Crystals of space group Pm that contain tin: density, formation energy and mean nearest-neighbour distance

Below, 14 crystals of space group Pm that contain tin are listed together with their density, formation energy and mean nearest-neighbour distance. All values were obtained from calculations with LDA in SIESTA 5.4.2.

```
crystal        density (g/cm³)  formation energy (eV/atom)  mean nearest-neighbour distance (Å)
ZrSi4Sn3S2O14              4.8                     -2.3104                               1.7388
K8SiSn3O12                 3.9                     -2.0681                               2.1283
MgCdSn2O4                  5.7                     -1.6761                               2.0705
Si3GeSn2N8                 4.9                     -0.7870                               1.7890
GeSnSeS3                   4.8                     -0.4096                               2.4944
W2Sn2Se7S                  6.8                     -0.3626                               2.5455
GeSnSe3S                   5.7                     -0.2922                               2.5677
Ag3Pd3Sn2                 11.2                     -0.2852                               2.7506
Ni3PdSn4                   9.5                     -0.2330                               2.5299
TaSn3Te3Se5                6.8                     -0.1820                               2.7159
Ag3Au3Sn2                 13.3                     -0.0835                               2.8785
In3Ag3Sn2                  8.4                      0.0276                               2.7946
Ni3Ag3Sn2                 10.2                      0.0403                               2.5791
Si3Ge3Sn2                  4.7                      0.0811                               2.4539
```

Crystals with a higher formation energy tend to have a larger mean nearest-neighbour distance as well. One departure is seen for Si3Ge3Sn2, whose formation energy of 0.0811 eV/atom is higher than the -0.2852 eV/atom of Ag3Pd3Sn2, while its mean nearest-neighbour distance of 2.4539 Å is smaller than the 2.7506 Å of Ag3Pd3Sn2.

LDA typically gives volumes slightly smaller than measured, so that the densities obtained are slightly too high.